For 11 crystals that contain caesium, the band gap, density and volume per atom were calculated with LDA using GPAW 26.7.0, and the results are collected below. The mean atomic mass was obtained from the formula of each crystal, not calculated. Volumes from LDA tend to be slightly below measured values, which makes the densities slightly too high.

| crystal | structure | band gap (eV) | density (g/cm³) | mean atomic mass (u) | volume per atom (Å³) |
|---|---|---|---|---|---|
| Cs2Te | P6_3/mmc | 1.754 | 5.050 | 131.14 | 43.119 |
| CsPbI2Br | Pmmm | 1.842 | 5.422 | 134.76 | 41.270 |
| Cs2Ge2I3Br3 | Cm | 0.232 | 4.860 | 103.15 | 35.244 |
| Cs2Sn2Br3Cl3 | Cm | 0.000 | 4.162 | 84.93 | 33.887 |
| Cs2Ge2I2Br3Cl | P1 | 0.189 | 4.687 | 94.00 | 33.306 |
| Cs2CdHgCl6 | Fm-3m | 0.351 | 4.819 | 79.15 | 27.276 |
| CsCeO2 | P4/mmm | 0.000 | 5.960 | 76.26 | 21.245 |
| CsPbF3 | cubic perovskite | 2.220 | 6.281 | 79.42 | 20.998 |
| Cs2AgBiF6 | Fm-3m | 2.348 | 6.112 | 69.67 | 18.925 |
| CsKWF6 | F-43m | 0.000 | 5.173 | 52.20 | 16.756 |
| CsAlF4 | P4/mmm | 7.146 | 4.600 | 39.31 | 14.190 |

The volume per atom is usually larger where the mean atomic mass is higher. The trend does not hold for CsPbI2Br and Cs2Te, among others: CsPbI2Br has the higher mean atomic mass of the two (134.76 u against 131.14 u) but a smaller volume per atom (41.270 Å³ against 43.119 Å³). For the 4 crystals that contain fluorine, the mean volume per atom comes to 17.717 Å³. The other crystals average 33.621 Å³. Values of volume per atom range from 14.190 Å³ for CsAlF4 to 43.119 Å³ for Cs2Te.